This table gives calculated values of the defect formation energy and maximum gap near the Fermi level for 7 point defects in crystals that contain silver. The calculations were carried out with PBE in VASP.

| crystal | crystal structure | defect | defect formation energy (eV) | max. gap near the Fermi level (eV) |
|---|---|---|---|---|
| LaHf2AgO6 | Pmn2_1 | O interstitial, cell of 41 atoms | 0.948 | 2.724 |
| LaAgO2 | R-3m | O interstitial, cell of 29 atoms | 0.809 | 1.799 |
| ScAgO2 | P6_3/mmc | O vacancy, cell of 31 atoms | 4.511 | 1.429 |
| Cs2CrAgCl6 | P-3m1 | Cs interstitial, cell of 31 atoms | -0.711 | 0.632 |
| GaAgSbCl | R3m | Ag vacancy, cell of 27 atoms | 0.043 | 0.532 |
| Ag2O | Pn-3m | H interstitial, cell of 25 atoms | -0.073 | 0.313 |
| CuAgO | Cmme | Cu-on-Ag antisite, cell of 24 atoms | -0.317 | 0.265 |

The maximum gap near the Fermi level and the defect formation energy tend to rise together: most crystals with a larger maximum gap near the Fermi level also have a higher defect formation energy. A case that does not fit is that of the Cs interstitial in Cs2CrAgCl6 and the H interstitial in Ag2O. The maximum gap near the Fermi level is 0.632 eV for the Cs interstitial in Cs2CrAgCl6 and 0.313 eV for the H interstitial in Ag2O, and the defect formation energy is -0.711 eV and -0.073 eV, so the crystal with the larger maximum gap near the Fermi level here has the lower defect formation energy. In this set, the O interstitial in LaHf2AgO6 stands at the top in maximum gap near the Fermi level, with 2.724 eV, and the Cu-on-Ag antisite in CuAgO at the bottom, with 0.265 eV.

Each defect is taken to be neutral, and its energy is computed for atoms exchanged with the pure elements.